## Calculated volume per atom, net spin moment per atom outside the frozen 4f shells and formation energy for crystals that contain iron

The volume per atom, net spin moment per atom outside the frozen 4f shells and formation energy shown here for 10 crystals that contain iron were obtained by calculation, with PBE as the method and VASP as the program. The mean atomic mass is not a calculated result. It follows directly from the formula.

| crystal | structure | volume per atom (Å³) | net moment per atom, without frozen 4f (μB) | formation energy (eV/atom) | mean atomic mass (u) |
|---|---|---|---|---|---|
| TmAl10Fe2 | Cmcm | 15.51 | 0.0 | -0.348 | 42.34 |
| PrFeIrSi2 | P4/nmm | 16.66 | 0.0 | -0.722 | 89.03 |
| PrNd3Fe8P8 | P4/mmm | 15.23 | 0.0 | -0.982 | 63.41 |
| Sm2FeGe3 | P6/mmm | 20.95 | 0.0 | -0.609 | 95.74 |
| Nd2Fe3Si2 | P2_1/c | 18.63 | 0.6 | -0.339 | 73.17 |
| Sm2In2Fe15 | R-3m | 14.53 | 1.7 | 0.073 | 72.00 |
| Tm2FeB4 | Ibam | 14.41 | 0.2 | 0.005 | 62.42 |
| Tb3Fe2Pd2Pb4 | Immm | 23.00 | 0.4 | -0.164 | 148.19 |
| SmZnFe2 | Pnma | 17.70 | 1.0 | 0.081 | 81.86 |
| NdFe4P4 | I4/m | 13.98 | 0.0 | -0.645 | 54.61 |

No crystal in the table exceeds Tb3Fe2Pd2Pb4 in volume per atom, which reaches 23.00 Å³ there, and none falls below NdFe4P4, at 13.98 Å³. There is a tendency here: where the mean atomic mass is higher, the volume per atom is mostly larger as well. The tendency does not always hold. For PrFeIrSi2 the mean atomic mass is 89.03 u, for Nd2Fe3Si2 it is 73.17 u. The volume per atom of PrFeIrSi2 is 16.66 Å³, which is smaller than the 18.63 Å³ of Nd2Fe3Si2. By mean atomic mass alone, Nd2Fe3Si2 (73.17 u) and Sm2In2Fe15 (72.00 u) are hard to tell apart. Their volumes per atom, 18.63 Å³ and 14.53 Å³, are clearly different.